**Calculated elastic constant C44, Young's modulus, volume per atom and density for crystals of two elements**

Take 11 crystals of two elements. Their elastic constant C44, Young's modulus, volume per atom and density were worked out with LDA in SIESTA, and that is what the table shows.

| crystal | structure | C44 (GPa) | Young's modulus (GPa) | volume per atom (Å³) | density (g/cm³) |
|---|---|---|---|---|---|
| CuCl | zinc blende | 13 | 25.67 | 18.056 | 4.6 |
| Na3Bi | Fm-3m | 25 | 29.23 | 25.908 | 4.5 |
| CdTe | wurtzite | 11 | 37.17 | 33.474 | 6.0 |
| LiCl | rock salt | 29 | 72.76 | 15.403 | 2.3 |
| BSb | P-6m2 | 6 | 79.08 | 21.748 | 5.1 |
| Si5Sn | P3m1 | 45 | 115.70 | 21.930 | 3.3 |
| YAs | rock salt | 42 | 145.68 | 23.243 | 5.9 |
| Zn3Pd | P-6m2 | 59 | 145.77 | 13.364 | 9.4 |
| ScRh | CsCl type | 70 | 172.89 | 15.748 | 7.8 |
| AlIr | CsCl type | 144 | 276.30 | 13.127 | 13.9 |
| CO2 | I-42d | 181 | 308.96 | 7.369 | 3.3 |

There is a tendency here: where the Young's modulus is higher, the elastic constant C44 is usually higher too. The tendency does not hold for every pair. BSb has the higher Young's modulus (79.08 GPa against 29.23 GPa for Na3Bi), yet its elastic constant C44 of 6 GPa is lower than that of Na3Bi, at 25 GPa. If you run down the column, CO2 has the highest elastic constant C44 at 181 GPa, and BSb has the lowest at 6 GPa.

The volumes from LDA are usually a little smaller than measured ones, and the densities correspondingly a little too high.